Values of minimum direct gap, transverse speed of sound, minimum optical phonon frequency and Young's modulus for crystals of space group Cc

The table lists the minimum direct gap, transverse speed of sound, minimum optical phonon frequency and Young's modulus of 10 crystals of space group Cc, calculated with PBEsol in the unnamed code.

| crystal | minimum direct gap (eV) | transverse speed of sound (km/s) | min. optical phonon at Γ (cm⁻¹) | Young's modulus (GPa) |
|---|---|---|---|---|
| TiGeN2O | 2.7 | 3.3 | 129.19 | 98.9 |
| Al2TeSeS | 2.5 | 2.2 | 49.29 | 44.7 |
| SiSnN2O | 2.4 | 3.4 | 112.67 | 118.2 |
| Ca2MgSe3 | 2.9 | 1.4 | 32.04 | 17.0 |
| Ge2SiN4 | 2.7 | 4.7 | 161.55 | 289.1 |
| ZrSiN2O | 3.4 | 3.7 | 117.75 | 127.2 |
| BeCd2Se3 | 1.2 | 2.1 | 41.38 | 61.8 |
| Ge2SnN4 | 0.9 | 3.4 | 92.61 | 176.5 |
| HfSiN2O | 3.7 | 3.1 | 108.79 | 138.2 |
| TiSiN2O | 2.5 | 4.0 | 142.85 | 117.1 |

A higher transverse speed of sound mostly goes with a higher Young's modulus in these crystals. A deviation: TiSiN2O has transverse speed of sound 4.0 km/s and Young's modulus 117.1 GPa, while HfSiN2O has transverse speed of sound 3.1 km/s and Young's modulus 138.2 GPa. Although the transverse speed of sound of TiSiN2O is higher, its Young's modulus is lower. The Young's modulus is highest for Ge2SiN4 and lowest for Ca2MgSe3, at 289.1 GPa and 17.0 GPa respectively. Down the group, the Young's modulus increases at each step: TiSiN2O 117.1 GPa, ZrSiN2O 127.2 GPa, HfSiN2O 138.2 GPa.